**Calculated volume per atom and density of crystals that contain nickel**

The volume per atom and density in this table were calculated for 16 crystals that contain nickel with r2SCAN. The calculations were run in VASP.

| crystal | volume per atom (Å³) | density (g/cm³) |
|---|---|---|
| Ni4B3 (Pnma) | 8.21 | 7.7 |
| Ni2B (antifluorite) | 9.31 | 7.6 |
| NiTc (P4/mmm) | 12.27 | 10.6 |
| V6CoNi (Pm-3) | 12.41 | 7.1 |
| TiZn2Ni (Heusler) | 13.16 | 7.5 |
| Ni3IrSi2Ge2 (Pm) | 13.28 | 8.9 |
| TiAlNiRu (P4mm) | 13.32 | 7.3 |
| NiPt (R-3m) | 13.40 | 15.7 |
| Al4Ni2Rh (R-3m) | 13.45 | 5.8 |
| CoNiS3 (R-3) | 14.34 | 5.0 |
| Hf2CoNi2Si4 (Imm2) | 15.25 | 7.8 |
| Ta6NiGe2 (P-62m) | 16.48 | 14.4 |
| NiSe (zinc blende) | 18.44 | 6.2 |
| NiAg11Sn3Sb (Pm) | 18.47 | 9.7 |
| Ni3Sn2Bi2 (C2/m) | 19.28 | 10.2 |
| InNiAuSn (P3m1) | 19.59 | 10.4 |

Among these crystals, InNiAuSn has the largest volume per atom, at 19.59 Å³, and Ni4B3 the smallest, at 8.21 Å³. For the crystals listed, the volume per atom and the density appear to be unrelated in any clear way. Density equals the mean atomic mass divided by the volume per atom. With the mass in u and the volume in Å³, multiplying by 1.6605 gives the density in g/cm³.